### Point defects in crystals that contain aluminium: computed maximum gap near the Fermi level and maximum atomic spin moment

Below are 11 point defects in crystals that contain aluminium with their maximum gap near the Fermi level and maximum atomic spin moment. The values were calculated with r2SCAN, using GPAW. The structures used here were relaxed beforehand with PBEsol.

```json
[
  {"crystal": "AlF3", "crystal structure": "ReO3 type", "defect": "F interstitial, cell of 33 atoms", "max. gap near the Fermi level (eV)": 8.07, "max. spin moment of an atom (μB)": 0.614},
  {"crystal": "AlTlF4", "crystal structure": "I4/mcm", "defect": "Tl vacancy, cell of 23 atoms", "max. gap near the Fermi level (eV)": 4.06, "max. spin moment of an atom (μB)": 0.224},
  {"crystal": "GaAl3N4", "crystal structure": "P-43m", "defect": "N vacancy, cell of 31 atoms", "max. gap near the Fermi level (eV)": 2.59, "max. spin moment of an atom (μB)": 0.155},
  {"crystal": "Al2Ga3N5", "crystal structure": "Cm", "defect": "Cd-doped, cell of 30 atoms", "max. gap near the Fermi level (eV)": 2.59, "max. spin moment of an atom (μB)": 0.083},
  {"crystal": "AlGaO3", "crystal structure": "R-3", "defect": "16.7% N", "max. gap near the Fermi level (eV)": 2.48, "max. spin moment of an atom (μB)": 0.298},
  {"crystal": "AlB2N3", "crystal structure": "P3m1", "defect": "25% Si", "max. gap near the Fermi level (eV)": 2.40, "max. spin moment of an atom (μB)": 0.164},
  {"crystal": "AlGaIn2O6", "crystal structure": "Cm", "defect": "Zn-doped, cell of 30 atoms", "max. gap near the Fermi level (eV)": 2.30, "max. spin moment of an atom (μB)": 0.138},
  {"crystal": "AlGa5N6", "crystal structure": "Cm", "defect": "Ga vacancy (site 4 of 5), cell of 35 atoms", "max. gap near the Fermi level (eV)": 1.65, "max. spin moment of an atom (μB)": 0.269},
  {"crystal": "AlGaCu2O4", "crystal structure": "P-3m1", "defect": "Al vacancy, cell of 31 atoms", "max. gap near the Fermi level (eV)": 1.13, "max. spin moment of an atom (μB)": 0.214},
  {"crystal": "Al7Te10", "crystal structure": "R32", "defect": "Si-doped, cell of 34 atoms", "max. gap near the Fermi level (eV)": 1.04, "max. spin moment of an atom (μB)": 0.172},
  {"crystal": "AlGa4InN6", "crystal structure": "Cm", "defect": "N interstitial, cell of 37 atoms", "max. gap near the Fermi level (eV)": 0.49, "max. spin moment of an atom (μB)": 0.255}
]
```

The F interstitial in AlF3 has the largest maximum atomic spin moment in the table (0.614 μB). The smallest maximum atomic spin moment belongs to Cd-doped Al2Ga3N5 (0.083 μB). The maximum atomic spin moment does not follow the maximum gap near the Fermi level in any clear way in this set.